For 13 crystals of space group P3m1, minimum optical phonon frequency and Fermi velocity were calculated with PBEsol using GPAW. The results are given below.

```
crystal,min. optical phonon at Γ (cm⁻¹),mean Fermi velocity (×10⁵ m/s)
TiMoC,179,2.1
ZrWC,132,2.1
HfWC,119,2.2
HfMoPC,132,3.2
TaSn2B,73,3.2
InAuTe2,21,3.3
WMoN2,93,3.7
CuIr,84,4.1
CuHgTeS,35,4.7
AlSbAsP,36,5.0
InAuSb2,26,6.5
Hg2AsBr,18,6.8
InAuPdSn,84,8.0
```

For the subset of 4 crystals that contain carbon, the average Fermi velocity is 2.4 ×10⁵ m/s. The complementary subset averages 5.0 ×10⁵ m/s. In general, where the minimum optical phonon frequency is higher, the Fermi velocity is lower. The tendency does not hold for InAuPdSn compared with InAuTe2. Although the minimum optical phonon frequency of InAuPdSn is higher (84 cm⁻¹ against 21 cm⁻¹), its Fermi velocity, 8.0 ×10⁵ m/s, is higher than the 3.3 ×10⁵ m/s of InAuTe2.